Crystals of three elements: c-axis Drude plasma energy, basal-plane product of resistivity and mean free path and Young's modulus

This brief covers 9 crystals of three elements. The c-axis Drude plasma energy, basal-plane product of resistivity and mean free path and Young's modulus in the table come from my PBEsol calculations in VASP.

| crystal | structure | c-axis Drude plasma energy (eV) | basal-plane product of resistivity and mean free path (×10⁻¹⁶ Ω m²) | Young's modulus (GPa) |
|---|---|---|---|---|
| HfAlC2 | P-6m2 | 7.610 | 20.4 | 169.4 |
| HfTa2C3 | I4/mmm | 7.029 | 9.4 | 543.1 |
| YPd2Si2 | I4/mmm | 6.775 | 14.5 | 154.6 |
| Zr2TiN3 | I4/mmm | 5.697 | 6.5 | 411.6 |
| Pt2WMo | P4/mmm | 5.492 | 6.8 | 411.5 |
| InNi2Cu | P4/mmm | 5.478 | 19.7 | 185.3 |
| ZrV2C3 | I4/mmm | 5.051 | 8.9 | 447.0 |
| HfAl2Ru3 | P-3m1 | 4.225 | 11.1 | 265.2 |
| Ti2TaRu3 | P4/mmm | 3.695 | 12.9 | 267.6 |

I find the highest Young's modulus for HfTa2C3 (543.1 GPa) and the lowest for YPd2Si2 (154.6 GPa). Crystals with a higher Young's modulus mostly have a smaller basal-plane product of resistivity and mean free path, though not in every case. I note an exception in HfTa2C3 and Zr2TiN3. The Young's modulus is 543.1 GPa for HfTa2C3 and 411.6 GPa for Zr2TiN3, and the basal-plane product of resistivity and mean free path is 9.4 ×10⁻¹⁶ Ω m² and 6.5 ×10⁻¹⁶ Ω m², so the basal-plane product of resistivity and mean free path of HfTa2C3 is larger.